## Young's modulus, density, longitudinal speed of sound and bulk modulus for crystals of space group P1

Given below: Young's modulus, density, longitudinal speed of sound and bulk modulus of 10 crystals of space group P1. All values were calculated with SevenNet-l3i5, using SevenNet. Whether each of these crystals can actually be made is not established by the calculations, and some are known only on paper.

```
crystal        Young's modulus (GPa)  density (g/cm³)  longitudinal speed of sound (km/s)  bulk modulus (GPa)
YSc2In2N5                      226.9            6.184                                6.84                 171
Mg4Zr2SiGeN8                   147.3            3.890                                7.41                 139
ScInSiGeO7                     143.1            4.449                                6.88                 139
Si16Ge3C                       111.7            2.847                                7.10                  85
La2YScBe4O10                   150.5            5.073                                5.74                  84
Ca4Zr4S11O                      79.3            3.398                                5.56                  64
Cd4SiGe3As4P4                   58.2            4.763                                4.30                  59
ZnCu2GeTeSe3                    53.4            5.485                                3.90                  57
Ga2CuAgTe2SeS                   45.7            5.412                                3.64                  49
Al3GaTeSeS2                     38.3            3.268                                3.99                  32
```

Bulk modulus and longitudinal speed of sound mostly rise together: a higher bulk modulus usually means a higher longitudinal speed of sound. An exception: the bulk modulus of YSc2In2N5 is higher than that of Si16Ge3C (171 GPa against 85 GPa), but its longitudinal speed of sound is lower (6.84 km/s against 7.10 km/s).